Table of distance to the site's neighbours, maximum atomic spin moment, change in volume per atom and gap between filled and empty levels, point defects in crystals that contain oxygen

The table lists 7 point defects in crystals that contain oxygen with their distance to the site's neighbours, maximum atomic spin moment, change in volume per atom and gap between filled and empty levels, calculated with HSE06 in the unnamed plane-wave code.

| crystal | crystal structure | defect | mean distance to neighbours (Å) | max. spin moment of an atom (μB) | change in volume (%) | gap between filled and empty levels (eV) |
|---|---|---|---|---|---|---|
| ZrO2 | P2_1/c | 25% Lu | 2.248 | 0.751 | 3.952 | 1.2 |
| SnO2 | rutile | 12.5% Na | 2.231 | 0.505 | 3.314 | 0.3 |
| CaAl2O4 | P2_1/m | Hg-doped, cell of 56 atoms | 2.139 | 0.282 | 3.219 | 1.9 |
| SiO2 | I-42d | 6.25% Fe | 1.760 | 3.222 | 0.219 | 2.4 |
| Ba2SnO4 | I4/mmm | Bi-doped, cell of 35 atoms | 2.194 | 0.234 | 2.489 | 1.0 |
| InBiO3 | R3c | Ti-doped, cell of 40 atoms | 2.140 | 0.803 | −3.796 | 2.5 |
| GeO2 | P3_121 | 11.1% Ni | 1.777 | 2.197 | 0.408 | 1.6 |

The distance to the site's neighbours ranges from 1.760 Å for SiO2 with 6.25% Fe to 2.248 Å for ZrO2 with 25% Lu. A tendency is seen for the change in volume per atom to be larger in crystals whose distance to the site's neighbours is larger. Against the tendency, the change in volume per atom of Ti-doped InBiO3 is smaller than that of GeO2 with 11.1% Ni (−3.796 % against 0.408 %), although Ti-doped InBiO3 has the larger distance to the site's neighbours (2.140 Å against 1.777 Å). The distance to the site's neighbours of Hg-doped CaAl2O4 (2.139 Å) is close to that of Ti-doped InBiO3 (2.140 Å). Their changes in volume per atom, 3.219 % and −3.796 %, differ clearly.